Calculated with PET-OMat-S in UPET 0.3.1, the surface energy and mean nearest-neighbour distance of 6 films with (110) faces are set out below.

\begin{tabular}{lrrrr}
\hline
crystal & crystal structure & film & surface energy (J/m²) & mean nearest-neighbour distance (Å) \\
\hline
MgFeCuMo(110) & P4mm & 3.7 Å & 1.43 & 2.506 \\
Pb6Te2SeS3(110) & P2/m & 11.5 Å & 0.29 & 2.868 \\
Sc4InN5(110) & C2/m & 12.1 Å & 2.32 & 2.130 \\
AgPb(110) & CsCl type & 7.8 Å & 0.33 & 3.092 \\
Ca2AuN(110) & Cmcm & 10.3 Å & 0.92 & 2.448 \\
LiAl2Ni(110) & Heusler & 6.2 Å & 1.22 & 2.514 \\
\hline
\end{tabular}

There is a general tendency for a larger mean nearest-neighbour distance to be accompanied by a lower surface energy. MgFeCuMo(110) is an exception: its mean nearest-neighbour distance is larger than that of Ca2AuN(110) (2.506 Å against 2.448 Å), yet its surface energy is higher (1.43 J/m² against 0.92 J/m²). The values of surface energy span the interval between Pb6Te2SeS3(110), with 0.29 J/m², and Sc4InN5(110), with 2.32 J/m².